## The minimum direct gap, electron affinity and ionisation energy of films that contain cadmium, as calculated

For 11 films that contain cadmium, I calculated the minimum direct gap, electron affinity and ionisation energy with PBE0@PBE in GPAW 26.7.0, and the results are in the table below. The crystal structures were relaxed with PBEsol before these calculations.

| crystal | crystal structure | film | minimum direct gap (eV) | electron affinity (eV) | ionisation energy (eV) |
|---|---|---|---|---|---|
| Cd4TeSe3(10-10) | – | 15 Å, Te at the surface | 2.0 | 4.0 | 5.9 |
| Cd4HgTe5(100) | I-4 | 10.3 Å | 2.4 | 3.6 | 6.0 |
| Cd4Se3S(10-10) | – | 15 Å, S at the surface | 2.6 | 4.2 | 6.7 |
| CdSe(11-20) | wurtzite | 6.4 Å | 3.3 | 3.5 | 6.8 |
| ZnCdF4(010) | Cmmm | 14.0 Å | 6.0 | 4.6 | 10.6 |
| CdSnO3(11-20) | R-3 | 8.2 Å | 3.3 | 5.2 | 8.5 |
| ZnCdTe2(110) | I-42d | 8.9 Å | 3.1 | 3.0 | 6.1 |
| CdPbS2(10-10) | R-3m | 4.6 Å | 3.3 | 3.2 | 6.2 |
| CdS(110) | zinc blende | 10.4 Å | 3.2 | 3.8 | 7.0 |
| MgCdTe2(110) | I-42d | 4.6 Å | 3.8 | 2.7 | 6.5 |
| Zn3CdO4(010) | Cm | 5.0 Å | 3.6 | 4.1 | 7.7 |

The highest ionisation energy belongs to ZnCdF4(010) (10.6 eV), while Cd4TeSe3(10-10) has the lowest (5.9 eV). Where the minimum direct gap is larger, the ionisation energy tends to be higher too. MgCdTe2(110) and CdSnO3(11-20) go the other way. The minimum direct gap is 3.8 eV for MgCdTe2(110) and 3.3 eV for CdSnO3(11-20), so larger for MgCdTe2(110), but the ionisation energy of MgCdTe2(110) is lower, 6.5 eV against 8.5 eV.